Point defects in crystals that contain ruthenium compared by maximum shift of a host atom, defect formation energy and outward shift of the neighbours

Here we give calculated maximum shift of a host atom, defect formation energy and outward shift of the neighbours for 12 point defects in crystals that contain ruthenium. All values come from MACE-MPA-0 runs in MACE.

| crystal | crystal structure | defect | max. shift of a host atom (Å) | defect formation energy (eV) | mean outward shift of neighbours (Å) |
|---|---|---|---|---|---|
| RuP4 | P-1 | P vacancy (site 6 of 6), cell of 29 atoms | 0.38 | 2.2 | -0.1 |
| SrRuO3 | Cmcm | Sr vacancy, cell of 29 atoms | 0.24 | 4.9 | 0.1 |
| CaRuPb2O6 | R-3 | Pb vacancy, cell of 29 atoms | 0.20 | 2.9 | 0.2 |
| CoNi2RuSi8 | P4/mmm | Ni vacancy, cell of 23 atoms | 0.15 | 2.2 | -0.1 |
| ScRuP | P-62m | P vacancy (next to 3 Ru and 6 Sc), cell of 26 atoms | 0.13 | 3.9 | 0.0 |
| Ru7Mo | Cmm2 | Mo vacancy, cell of 31 atoms | 0.05 | 3.0 | 0.0 |
| Al2CoRu | P4/mmm | Co vacancy, cell of 31 atoms | 0.04 | 1.2 | 0.0 |
| RuTe2 | Pa-3 | Ru vacancy, cell of 23 atoms | 0.03 | 0.4 | 0.0 |
| Ru | fcc | Ru vacancy, cell of 26 atoms | 0.03 | 2.7 | 0.0 |
| PtRu2 | R32 | Ru-on-Pt antisite, cell of 24 atoms | 0.03 | -0.4 | 0.0 |
| Al4CuRu | P4/mmm | Cu-on-Ru antisite, cell of 24 atoms | 0.02 | 0.6 | 0.0 |
| IrRu | P4/mmm | Ir-on-Ru antisite, cell of 32 atoms | 0.01 | -0.1 | 0.0 |

In this set, the defect formation energy is highest for the Sr vacancy in SrRuO3 (4.9 eV) and lowest for the Ru-on-Pt antisite in PtRu2 (-0.4 eV). As the maximum shift of a host atom rises, the defect formation energy mostly rises too, though not in every case. Compare the P vacancy in RuP4 and the P vacancy in ScRuP: the P vacancy in RuP4 has the larger maximum shift of a host atom, 0.38 Å against 0.13 Å, yet its defect formation energy of 2.2 eV is lower than the 3.9 eV found for the P vacancy in ScRuP.